Here we collect 14 bromine-doped crystals that contain oxygen. For each, the maximum gap near the Fermi level and distance to the site's neighbours were calculated with r2SCAN, using VASP.

| crystal | crystal structure | defect | max. gap near the Fermi level (eV) | mean distance to neighbours (Å) |
|---|---|---|---|---|
| NiO | rock salt | Br-doped, cell of 32 atoms | 0.292 | 2.32 |
| LiNbO2 | P6_3/mmc | Br-doped, cell of 32 atoms | 0.556 | 2.98 |
| ZnO | zinc blende | Br-doped, cell of 32 atoms | 1.090 | 2.50 |
| YBi2ClO4 | P4/mmm | Br-doped, cell of 32 atoms | 1.804 | 3.61 |
| Mg3In2SiO8 | Cm | Br-doped, cell of 28 atoms | 1.957 | 2.42 |
| MgO2 | Pa-3 | Br-doped, cell of 48 atoms | 1.998 | 2.20 |
| HfSiO4 | I4_1/amd | Br-doped, cell of 36 atoms | 2.635 | 2.44 |
| Li3PO4 | Pmn2_1 | Br-doped, cell of 32 atoms | 2.726 | 2.26 |
| TiGa4O8 | C2/m | Br-doped, cell of 26 atoms | 2.770 | 2.47 |
| CdHClO | P6_3mc | Br-doped, cell of 32 atoms | 2.818 | 2.77 |
| Ba5Ta4O15 | P-3m1 | Br-doped, cell of 24 atoms | 3.156 | 2.56 |
| SiO2 | P6_322 | Br-doped, cell of 36 atoms | 3.486 | 2.46 |
| CaH2CClO3 | C2/m | Br-doped, cell of 32 atoms | 3.890 | 2.20 |
| NaLaZr2O6 | Imm2 | Br-doped, cell of 30 atoms | 3.969 | 2.62 |

If we compare the distance to the site's neighbours with the maximum gap near the Fermi level, no consistent pattern appears for these crystals.